Electron affinity, band gap and ionisation energy across films that contain iodine

This entry collects the electron affinity, band gap and ionisation energy of 9 films that contain iodine. All values come from r2SCAN calculations run in VASP 6.6.1. The geometries are taken from an earlier relaxation carried out with PBE.

| crystal | crystal structure | film | electron affinity (eV) | band gap (eV) | ionisation energy (eV) |
|---|---|---|---|---|---|
| Y3C2I(11-20) | P-3m1 | 7.5 Å | 2.153 | 0.72 | 2.87 |
| Mg2AsI(11-20) | R3m | 11.2 Å | 3.485 | 1.65 | 5.14 |
| BiSI(010) | Pnma | 6.2 Å | 3.984 | 1.85 | 5.83 |
| BiSeI(010) | Pnma | 8.4 Å | 3.787 | 2.21 | 6.00 |
| Sr2H3I(11-20) | P-3m1 | 8.5 Å | 0.991 | 3.06 | 4.05 |
| KI(110) | CsCl type | 6.1 Å | 1.507 | 3.85 | 5.36 |
| K2IBr(110) | P4/mmm | 14.8 Å | 1.499 | 4.01 | 5.51 |
| BaI2(010) | Pnma | 8.2 Å | 2.797 | 4.17 | 6.96 |
| Li2HIO(001) | Pnma | 9.9 Å | 1.653 | 4.37 | 6.02 |

The band gap ranges from 0.72 eV for Y3C2I(11-20) to 4.37 eV for Li2HIO(001). On the whole, the band gap follows the ionisation energy. Where the ionisation energy is higher, the band gap is usually larger too. Compare BiSI(010) with Sr2H3I(11-20). The former has the higher ionisation energy, 5.83 eV against 4.05 eV, but its band gap is smaller, 1.85 eV against 3.06 eV.